# Point defects in crystals that contain sulfur and their calculated substitution energy and maximum gap near the Fermi level

This table contains the substitution energy and maximum gap near the Fermi level of 10 point defects in crystals that contain sulfur. All values were obtained from calculations with r2SCAN+D3(BJ) in the unnamed plane-wave code.

```
crystal   crystal structure                      defect  substitution energy (eV)  max. gap near the Fermi level (eV)
ZnS                     R3m  Te-doped, cell of 30 atoms                       1.5                               2.405
SiS2              CdI2 type  Se-doped, cell of 54 atoms                       0.6                               1.597
As2S3                P2_1/c  Br-doped, cell of 40 atoms                       0.8                               1.306
GaS                P6_3/mmc  Bi-doped, cell of 32 atoms                       3.1                               1.154
SnS2                 P6_3mc  Lu-doped, cell of 24 atoms                      -2.6                               1.107
WS2                P6_3/mmc  Se-doped, cell of 24 atoms                       0.6                               1.099
SnSeS                  P3m1   P-doped, cell of 27 atoms                       2.2                               0.842
MoSeS                 P-6m2  Cl-doped, cell of 24 atoms                       0.6                               0.761
GeS2               P4_2/nmc  Te-doped, cell of 24 atoms                       1.0                               0.656
Zn2In2S5                R3m  Br-doped, cell of 36 atoms                       0.8                               0.445
```

Among these crystals, the maximum gap near the Fermi level is largest for Te-doped ZnS (2.405 eV) and smallest for Br-doped Zn2In2S5 (0.445 eV). There is no evident relation in this table between the maximum gap near the Fermi level of a crystal and its substitution energy. With values of 1.107 eV and 1.099 eV, Lu-doped SnS2 and Se-doped WS2 are nearly alike in maximum gap near the Fermi level, whereas their substitution energy of -2.6 eV and 0.6 eV sets them clearly apart. All defects are neutral, and their energies refer to the exchange of atoms with the pure elements.